The table below lists the density of states near the Fermi level and outward shift of the neighbours of 8 point defects in crystals that contain tantalum, all calculated with PBE in VASP 6.6.1.

| crystal | crystal structure | defect | DOS within 0.4 eV of the Fermi level (states/eV per atom) | mean outward shift of neighbours (Å) |
|---|---|---|---|---|
| ZrTaAlC | P-3m1 | Zr vacancy, cell of 31 atoms | 0.48 | 0.096 |
| TaVC | P3m1 | C vacancy, cell of 26 atoms | 0.65 | 0.066 |
| TaW3N4 | Amm2 | W vacancy (site 1 of 3), cell of 23 atoms | 0.29 | 0.064 |
| TiTaSiC3 | Imm2 | Ta-on-Ti antisite, cell of 30 atoms | 0.38 | 0.014 |
| TaAl | R-3m | Al vacancy, cell of 31 atoms | 0.78 | −0.007 |
| TaNbC | P3m1 | Ta-on-Nb antisite, cell of 27 atoms | 0.37 | −0.007 |
| TaWMo | P3m1 | Mo vacancy, cell of 26 atoms | 0.64 | −0.049 |
| TiTaSi2 | Cmmm | Ti vacancy, cell of 31 atoms | 0.58 | −0.091 |

In this table there is no clear relation between the outward shift of the neighbours and the density of states near the Fermi level.